## Calculated band gap and formation energy for crystals that contain chlorine

We ran PBEsol calculations in Quantum ESPRESSO 7.5 for 18 crystals that contain chlorine, and the table gives their band gap and formation energy. Mean atomic masses are listed for reference. They follow from the formula alone.

```
crystal        structure  band gap (eV)  formation energy (eV/atom)  mean atomic mass (u)
Na3BrCl2           P-3m1          4.172                      -1.788                  36.6
La10Sn6ICl         P-31m          0.000                      -1.012                 125.8
Cs2GePbCl6         Fm-3m          1.195                      -1.483                  75.8
KAgCl2            P4/mmm          1.256                      -1.125                  54.5
Na4MgCdCl8          P2/m          3.971                      -1.715                  36.6
Cs2Pb2Br3Cl3        Pmmm          1.508                      -1.482                 102.6
SrCaH4C2Cl2O6         Cm          3.554                      -1.760                  20.2
Cs2PbI3Cl3           R3m          0.000                      -1.215                 106.7
Na3LiCl4           Pm-3m          5.178                      -1.831                  27.2
LiTaNCl            P-6m2          0.000                      -0.817                  59.3
Li5BrCl4            R-3m          5.101                      -1.845                  25.6
FeAgAsCl             R3m          0.000                      -0.059                  68.5
Ca3AsCl3           Pm-3m          1.661                      -2.062                  43.1
CaH2CClO3           C2/m          3.509                      -1.755                  17.2
Cs2Pb2Br3Cl3        P4mm          1.735                      -1.478                 102.6
Rb3ZnCl5          I4/mcm          4.247                      -1.775                  55.4
AlGaAu6Cl12         R-3m          0.000                      -0.213                  85.2
MnNiCl4           P4/nbm          0.000                      -0.625                  42.6
```

- A mean band gap of 4.440 eV holds for the 3 crystals that contain sodium, compared with 1.584 eV for the others.
- In most pairs, the crystal with the higher formation energy has the smaller band gap.
- Compare Na4MgCdCl8 with Ca3AsCl3. With -1.715 eV/atom, Na4MgCdCl8 has a higher formation energy than Ca3AsCl3 (-2.062 eV/atom), and still its band gap of 3.971 eV is larger than that of Ca3AsCl3, which is 1.661 eV.

Band gaps calculated with PBEsol are usually smaller than measured ones. Whether all of these crystals can be made is not something these calculations tell us, and some are known only on paper.